Here you find 10 crystals that contain silicon. For each of them, the volume per atom and shear modulus were calculated with PBE in GPAW 26.7.0, and the table shows the results.

| crystal | volume per atom (Å³) | shear modulus (GPa) |
|---|---|---|
| Si2Te3S (C2) | 32.3 | 11.08 |
| SiSeS (I2_12_12_1) | 25.3 | 16.47 |
| CaMgSi (half-Heusler) | 25.6 | 29.48 |
| SiGe2Sn (P-4m2) | 25.7 | 39.26 |
| NiSi2 (fluorite) | 13.5 | 47.35 |
| SiGe (Pmma) | 22.1 | 54.71 |
| SiGe (Pmc2_1) | 22.1 | 54.91 |
| WSiC2 (P3m1) | 11.7 | 110.24 |
| Si3GeC4 (P-43m) | 11.0 | 173.53 |
| SiC2 (P3m1) | 9.1 | 195.61 |

- Of all crystals in the table, SiC2 has the highest shear modulus (195.61 GPa), and Si2Te3S has the lowest shear modulus (11.08 GPa).
- If you compare the volume per atom and the shear modulus column, you will see that a larger volume per atom mostly goes with a lower shear modulus.
- One exception is SiGe2Sn, whose volume per atom of 25.7 Å³ is larger than the 25.3 Å³ of SiSeS, whilst its shear modulus, 39.26 GPa, is higher than 16.47 GPa.

The volumes here come from PBE, which usually places them slightly above measured values. The densities are therefore slightly too low.